## Elastic constant C12, formation energy and minimum optical phonon frequency of crystals of space group I-4m2

What follows is a table of elastic constant C12, formation energy and minimum optical phonon frequency for 16 crystals of space group I-4m2, computed with PET-OMat-S in UPET 0.3.1.

| crystal | C12 (GPa) | formation energy (eV/atom) | min. optical phonon at Γ (cm⁻¹) |
|---|---|---|---|
| Ge2Pb3C | 36 | 0.752 | 30 |
| Si5Ge2C3 | 82 | 0.189 | 70 |
| Ge3SnPb2 | 17 | 0.187 | 35 |
| TiAgRu2 | 197 | 0.074 | 69 |
| Ge4Sn | 17 | 0.033 | 46 |
| GaIn2Sb2As | 18 | -0.149 | 43 |
| Hg5Se3S2 | 22 | -0.161 | 21 |
| Al2InAs2N | 52 | -0.351 | 57 |
| Zn2HgTe3 | 17 | -0.359 | 30 |
| SrZnCuGe2 | 25 | -0.382 | 38 |
| PdPtGe | 149 | -0.435 | 114 |
| Mn3SeS2 | 27 | -0.468 | 70 |
| HfFePdSi2 | 155 | -0.609 | 101 |
| ZrPdRuSi2 | 145 | -0.767 | 101 |
| ZrCoNiSi2 | 106 | -0.791 | 159 |
| Hf4CN2 | 126 | -1.372 | 129 |

Ge2Pb3C has the highest formation energy here (0.752 eV/atom), and Hf4CN2 the lowest (-1.372 eV/atom). In general, a higher minimum optical phonon frequency goes with a lower formation energy in this table.

Si5Ge2C3 goes against this: its minimum optical phonon frequency is higher than that of Zn2HgTe3 (70 cm⁻¹ against 30 cm⁻¹), yet its formation energy is higher, 0.189 eV/atom against -0.359 eV/atom. One more exception concerns TiAgRu2 and SrZnCuGe2. The minimum optical phonon frequency is 69 cm⁻¹ for TiAgRu2 and 38 cm⁻¹ for SrZnCuGe2, so the minimum optical phonon frequency of TiAgRu2 is higher. Even so, TiAgRu2 ends up with a formation energy of 0.074 eV/atom, which is higher than the -0.382 eV/atom of SrZnCuGe2. The 6 crystals that contain germanium have a mean formation energy of 0.057 eV/atom, the others one of -0.495 eV/atom.